Below are volume per atom and density for 6 crystals that contain phosphorus. They come from calculations with revPBE+D4, carried out in VASP. The mean atomic mass is fixed by the formula and is not an output of the calculations.

\begin{tabular}{lrrrr}
\hline
crystal & structure & volume per atom (Å³) & density (g/cm³) & mean atomic mass (u) \\
\hline
BP & zinc blende & 11.1 & 3.12 & 20.9 \\
BP & wurtzite & 11.1 & 3.11 & 20.9 \\
GaP & zinc blende & 19.7 & 4.24 & 50.3 \\
GaP & wurtzite & 19.8 & 4.23 & 50.3 \\
InP & rock salt & 20.2 & 6.00 & 72.9 \\
InP & zinc blende & 25.4 & 4.76 & 72.9 \\
\hline
\end{tabular}

In most pairs of crystals, the one with the larger volume per atom also has the higher mean atomic mass.